Effective hole mass and density of crystals of three elements

The table below lists the effective hole mass and density of 10 crystals of three elements, calculated with PBE in VASP. I added the mean atomic mass for comparison. It comes from the formula, not from the calculations.

| crystal | structure | hole mass (mₑ) | density (g/cm³) | mean atomic mass (u) |
|---|---|---|---|---|
| Ba3CaBr8 | Pm-3m | 0.9 | 4.09 | 91 |
| CaMnTe2 | C2/m | 0.4 | 5.10 | 88 |
| K6ZnTe4 | P6_3mc | 0.8 | 3.04 | 74 |
| LaLuO3 | R-3c | 0.9 | 8.11 | 72 |
| Ag3PS3 | R3c | 0.7 | 4.81 | 64 |
| Zn2SeS | P-4m2 | 0.3 | 4.60 | 60 |
| TaGaO4 | Pmc2_1 | 2.5 | 6.86 | 52 |
| Ge3Sn3N8 | C2 | 1.6 | 6.08 | 49 |
| Ga6P5N | P31m | 0.2 | 4.27 | 49 |
| ScB3O6 | C2 | 2.2 | 2.41 | 17 |

Knowing the effective hole mass of one of these crystals doesn't tell you much about its mean atomic mass. TaGaO4 has the largest effective hole mass in the table, 2.5 mₑ, and Ga6P5N the smallest, 0.2 mₑ.